# Maximum zone-centre phonon frequency without LO shift and volume per atom of crystals that contain yttrium

Here, 8 crystals that contain yttrium are listed with their maximum zone-centre phonon frequency without LO shift and volume per atom. Each value was computed with MACE-MPA-0 in MACE 0.3.16. These results do not prove that the crystals can be made. Some of the crystals exist only on paper.

| crystal | structure | max. phonon at Γ, no LO shift (cm⁻¹) | volume per atom (Å³) |
|---|---|---|---|
| YAlSi2O7 | C2/m | 985.0 | 11.3 |
| YSc2Ga3N6 | Cm | 615.6 | 11.8 |
| YScAlN3 | Amm2 | 656.8 | 12.2 |
| La2YTi3O9 | P-3m1 | 668.5 | 12.2 |
| La2YScO6 | P-3m1 | 539.5 | 16.8 |
| Y2Ni3AsCl | R3m | 238.7 | 18.0 |
| Y3Zn2Au | P4/mmm | 132.3 | 23.1 |
| YSn2 | cubic Laves | 184.2 | 27.7 |

The volume per atom and the maximum zone-centre phonon frequency without LO shift seem to move in opposite directions. There may be exceptions to this. The trend does not hold for La2YTi3O9 and YSc2Ga3N6. La2YTi3O9 has a volume per atom of 12.2 Å³, while YSc2Ga3N6 has 11.8 Å³. However, La2YTi3O9 has a maximum zone-centre phonon frequency without LO shift of 668.5 cm⁻¹, which is higher than the 615.6 cm⁻¹ of YSc2Ga3N6. I split the table into two groups. The 3 crystals that contain oxygen have a mean maximum zone-centre phonon frequency without LO shift of 731.0 cm⁻¹. For the rest, the mean is 365.5 cm⁻¹. The table spans values of the maximum zone-centre phonon frequency without LO shift from 132.3 cm⁻¹ to 985.0 cm⁻¹. The top value is found for YAlSi2O7. The bottom value is found for Y3Zn2Au.